## The defect formation energy, outward shift of the neighbours and maximum shift of a host atom of tin vacancies

The table below holds the defect formation energy, outward shift of the neighbours and maximum shift of a host atom of 16 tin vacancies, obtained from PET-OMat-S calculations performed in UPET.

```
crystal,crystal structure,defect,defect formation energy (eV),mean outward shift of neighbours (Å),max. shift of a host atom (Å)
HfPdSn,half-Heusler,"Sn vacancy, cell of 23 atoms",3.796,0.003,0.04
Ni3Sn,P6_3/mmc,"Sn vacancy, cell of 23 atoms",2.424,-0.062,0.07
Al3Ni4Sn,Im-3m,"Sn vacancy, cell of 31 atoms",0.970,-0.078,0.08
Sn2SeS,R-3m,"Sn vacancy (next to 6 Se), cell of 31 atoms",0.607,0.061,0.11
GeSnO4,Cmmm,"Sn vacancy, cell of 23 atoms",10.290,0.046,0.15
BaSnO3,cubic perovskite,"Sn vacancy, cell of 34 atoms",9.701,0.157,0.19
Sn3Pb3Se5S,P3m1,"Sn vacancy (site 2 of 3), cell of 35 atoms",0.780,0.145,0.20
BeCdSn2As4,I-42m,"Sn vacancy, cell of 31 atoms",3.409,-0.253,0.27
MgCu4Sn,F-43m,"Sn vacancy, cell of 23 atoms",1.789,-0.047,0.28
TaSn2Se3S3,–,"Sn vacancy (next to 2 S and 4 Se), sheet, cell of 26 atoms",2.107,0.026,0.28
Ge3Sn,P3m1,"Sn vacancy, cell of 35 atoms",2.275,-0.439,0.55
Si7Sn3,R3m,"Sn vacancy (site 1 of 3), cell of 29 atoms",2.766,-0.451,0.58
Si2Ge3Sn,P3m1,"Sn vacancy, cell of 23 atoms",1.605,-0.436,0.58
SiGeSn2,P3m1,"Sn vacancy (next to 4 Sn), cell of 31 atoms",0.670,-0.546,0.62
Mg2SiSnAs4,C2,"Sn vacancy, −3% biaxial strain in the (110) plane, cell of 31 atoms",2.896,-0.595,0.85
LiSn2SbO6,R3,"Sn vacancy (site 2 of 2), cell of 29 atoms",1.932,0.296,0.86
```

At the extremes of defect formation energy lie the Sn vacancy in GeSnO4, with 10.290 eV, and the Sn vacancy in Sn2SeS, with 0.607 eV. Across these crystals, the defect formation energy does not follow the maximum shift of a host atom in any evident way. The 3 crystals that contain oxygen have a mean defect formation energy of 7.308 eV, the others one of 2.007 eV.

Each defect is neutral. The reference for exchanged atoms is the corresponding pure element.